Below are the distance to the site's neighbours, maximum gap near the Fermi level, maximum atomic spin moment and change in volume per atom of 11 lithium-doped crystals, all calculated with PBEsol using the unnamed plane-wave code.

```
crystal    crystal structure                      defect  mean distance to neighbours (Å)  max. gap near the Fermi level (eV)  max. spin moment of an atom (μB)  change in volume (%)
In2O3                   R-3c  Li-doped, cell of 30 atoms                            2.210                               1.236                             0.319                 −0.75
ZnNi3O4                 R-3m  Li-doped, cell of 32 atoms                            2.151                               0.290                             1.322                 −0.59
Zn4SiSnO8                I-4  Li-doped, cell of 28 atoms                            1.960                               1.927                             0.090                 −0.53
Bi2SeO2               I4/mmm  Li-doped, cell of 25 atoms                            2.050                               0.862                             0.326                 −0.52
ZnAlGaO4                Imma  Li-doped, cell of 28 atoms                            1.966                               3.466                             0.102                 −0.51
InGaZnO4                 R3m  Li-doped, cell of 49 atoms                            2.043                               1.388                             0.220                 −0.38
MgO2                    Pa-3  Li-doped, cell of 48 atoms                            2.108                               3.801                             0.061                 −0.07
MgSnO3                   R-3  Li-doped, cell of 40 atoms                            2.206                               2.754                             0.100                  0.28
AlN                 wurtzite  Li-doped, cell of 72 atoms                            2.050                               3.790                             0.301                  0.45
SiC                     P3m1  Li-doped, cell of 70 atoms                            2.083                               1.145                             0.330                  0.64
GeO2                    Pbcn  Li-doped, cell of 24 atoms                            1.989                               1.904                             0.318                  1.57
```

Where the maximum gap near the Fermi level is larger, the maximum atomic spin moment is mostly smaller. Against this trend, Li-doped AlN has a maximum atomic spin moment of 0.301 μB, which is larger than the 0.090 μB of Li-doped Zn4SiSnO8, although its maximum gap near the Fermi level of 3.790 eV is larger than the 1.927 eV of Li-doped Zn4SiSnO8. At the top of the maximum gap near the Fermi level range is Li-doped MgO2 with 3.801 eV, and at the bottom is Li-doped ZnNi3O4 with 0.290 eV.